Maximum zone-centre phonon frequency without LO shift and minimum optical phonon frequency of crystals of space group Pmmm: calculated values

Using the unnamed code at the PBEsol level, the maximum zone-centre phonon frequency without LO shift and minimum optical phonon frequency were worked out for 8 crystals of space group Pmmm, as the table shows.

| crystal | max. phonon at Γ, no LO shift (cm⁻¹) | min. optical phonon at Γ (cm⁻¹) |
|---|---|---|
| MgAl3B8 | 962.06 | 223.79 |
| BaSrZrSnO6 | 778.67 | -87.73 |
| ZrHf3N4 | 542.73 | 109.94 |
| Co2PtRuSi8 | 403.73 | 80.15 |
| MnAlNiRh | 354.34 | 163.39 |
| MnGaNiRh | 270.14 | 138.03 |
| MnInNiRh | 246.20 | 114.80 |
| CuAgRu2 | 239.37 | 95.63 |

There was no obvious pattern connecting the minimum optical phonon frequency to the maximum zone-centre phonon frequency without LO shift in this set. The series MnAlNiRh 163.39 cm⁻¹, MnGaNiRh 138.03 cm⁻¹, MnInNiRh 114.80 cm⁻¹ replaced one element by the next one down its group, and the minimum optical phonon frequency dropped with each step.

Where the table listed a negative phonon frequency, it was recording an imaginary one. Any imaginary frequency meant that the structure, as arranged here, was not stable.